## Computed net spin moments per atom of crystals that contain gadolinium

I computed net spin moments per atom for 13 crystals that contain gadolinium with PBEsol, using PySCF. The results are in the table. The geometries come from an earlier PBE relaxation. The mean atomic mass column comes straight from the formula.

| crystal | structure | net moment per atom (μB) | mean atomic mass (u) |
|---|---|---|---|
| Gd3SbC | Pm-3m | 4.41 | 121.10 |
| GdMn2Sb2 | P-3m1 | 3.11 | 102.13 |
| Gd2YSbC | P4/mmm | 2.94 | 107.44 |
| Gd2O3 | P-3m1 | 2.80 | 72.50 |
| GdTlHg | P6_3/mmc | 2.58 | 187.41 |
| GdHgPb | P6_3/mmc | 2.44 | 188.35 |
| GdCuSn | P6_3mc | 2.37 | 113.17 |
| GdGaGe | P-6m2 | 2.36 | 99.87 |
| GdPtBi | half-Heusler | 2.34 | 187.10 |
| GdCdHgPt | F-43m | 1.83 | 166.33 |
| GdAgHgPt | F-43m | 1.83 | 165.20 |
| GdY2SbC | P4/mmm | 1.47 | 93.77 |
| LaGdPt2Bi2 | P-4m2 | 1.17 | 184.05 |

Sorting by net spin moment per atom gives no clear order in the mean atomic mass. The net spin moment per atom hardly differs between GdCuSn (2.37 μB) and GdPtBi (2.34 μB). The mean atomic mass does: 113.17 u against 187.10 u. Averaged over the 4 crystals that contain platinum, the net spin moment per atom is 1.79 μB. For the others it is 2.72 μB. Of all entries, Gd3SbC has the largest net spin moment per atom (4.41 μB) and LaGdPt2Bi2 the smallest (1.17 μB).